We begin with a table of 18 crystals that contain lanthanum, giving the minimum direct gap and formation energy of each as calculated with PBEsol in the program Quantum ESPRESSO.

\begin{tabular}{lrrr}
\hline
crystal & structure & minimum direct gap (eV) & formation energy (eV/atom) \\
\hline
LaTeF & P4/nmm & 0.414 & -2.725 \\
LaTiNO2 & Pmma & 0.739 & -2.800 \\
LiLaW2S8 & I-4 & 0.872 & -0.790 \\
LaPb2BiO6 & R-3 & 1.573 & -1.618 \\
LaYSe3 & P3m1 & 1.607 & -1.852 \\
LaTaSn2O6 & C2/m & 1.899 & -2.344 \\
LiLaTa2O7 & I-4m2 & 2.415 & -2.998 \\
LaZrNO2 & I2\_12\_12\_1 & 2.427 & -2.879 \\
KLaBrN & R3m & 2.519 & -1.424 \\
LaAl2BiO6 & P4\_2/mcm & 2.956 & -2.782 \\
LiLaSO & P4/nmm & 3.068 & -2.529 \\
KLaZr2O6 & P4/mmm & 3.199 & -3.265 \\
La3Y3TaNbO14 & P1 & 3.338 & -3.456 \\
LaAlO3 & I4/mcm & 3.571 & -3.414 \\
LaScAl2O6 & Imm2 & 3.736 & -3.323 \\
BaLa2HfO6 & P2\_1/c & 3.742 & -3.355 \\
La2YAlO6 & R-3 & 4.392 & -3.417 \\
LiLaF4 & P-6m2 & 5.415 & -3.504 \\
\hline
\end{tabular}

The minimum direct gap is largest for LiLaF4 (5.415 eV) and smallest for LaTeF (0.414 eV). Crystals with a higher formation energy tend, on the whole, to have a smaller minimum direct gap.

Compare KLaBrN with LaTiNO2. The formation energy of KLaBrN is higher (−1.424 eV/atom against −2.800 eV/atom), while its minimum direct gap is larger (2.519 eV against 0.739 eV). Splitting the table, the mean minimum direct gap is 3.664 eV for the 4 crystals that contain aluminium and 2.373 eV for the remaining ones.